## Calculated band gaps for crystals that contain zinc

Below, the band gaps of 10 crystals that contain zinc are shown. These values were obtained from LDA calculations in SIESTA 5.4.2. A separate method, PBE, was used earlier to relax the structures. The column of mean atomic mass comes from the formula, not from the calculations.

```
crystal,structure,band gap (eV),mean atomic mass (u)
MgZnO2,P3m1,1.81,30.42
TiVZn6,P4/mmm,0.00,61.39
HfZn2AuPd4,R-3m,0.00,116.49
ZnO,rock salt,0.83,40.69
YZn4Al8,I4/mmm,0.00,43.56
ZnS,P6_3mc,2.08,48.72
Zn4SeS3,Cm,1.68,54.58
Li4Mg2ZnCdAg8,P2/m,0.00,69.82
ZnAlCuSb2,Pmmm,0.00,79.89
Mg3ZnO4,I4/mmm,2.44,25.29
```

The crystals that contain oxygen number 3. A mean band gap of 1.69 eV is found for them, against 0.54 eV for the rest. Crystals with a higher mean atomic mass mostly have a smaller band gap. This is a tendency, not a strict rule. Against this tendency, the band gap of ZnS (2.08 eV) is larger than that of ZnO (0.83 eV), although ZnS has a higher mean atomic mass (48.72 u against 40.69 u).